# Computed values of formation energy, mean nearest-neighbour distance and maximum atomic spin moment for crystals that contain iron

The table lists the formation energy, mean nearest-neighbour distance and maximum atomic spin moment of 10 crystals that contain iron, as calculated with PBEsol in the unnamed code.

```
crystal     structure  formation energy (eV/atom)  mean nearest-neighbour distance (Å)  max. spin moment of an atom (μB)
FeCo4Pt3       I4/mmm                      -0.061                                2.595                              2.91
Fe5Pd           P-3m1                       0.219                                2.561                              2.74
Fe4Ni7Pt5        Cmm2                      -0.142                                2.526                              3.05
Fe7Ni3Rh4          Pm                      -0.004                                2.499                              2.56
Fe2Ni4PdPt       Pmmm                      -0.072                                2.492                              2.96
La2FeSnS6       Fm-3m                      -1.041                                2.468                              1.46
FeNi             Pmma                      -0.020                                2.464                              2.52
MnFeCoNi5      P4/mmm                       0.012                                2.455                              2.68
Fe2Ni            C2/m                       0.026                                2.447                              2.44
MnFe3Co10        P3m1                       0.043                                2.425                              2.13
```

Of all crystals listed, Fe4Ni7Pt5 has the largest maximum atomic spin moment (3.05 μB), while La2FeSnS6 has the smallest (1.46 μB). On the whole, a larger maximum atomic spin moment goes together with a larger mean nearest-neighbour distance in this table. The tendency does not hold for every pair. For Fe4Ni7Pt5, the maximum atomic spin moment is larger than for FeCo4Pt3 (3.05 μB and 2.91 μB), but the mean nearest-neighbour distance is smaller (2.526 Å and 2.595 Å). The tendency is also not followed by Fe2Ni4PdPt relative to Fe5Pd. At 2.96 μB, the maximum atomic spin moment of Fe2Ni4PdPt is larger than that of Fe5Pd (2.74 μB), whereas the mean nearest-neighbour distance of Fe2Ni4PdPt, at 2.492 Å, is smaller than that of Fe5Pd, at 2.561 Å. Averaged over the 3 crystals that contain platinum, the maximum atomic spin moment is 2.97 μB. For the remaining crystals the mean is 2.36 μB.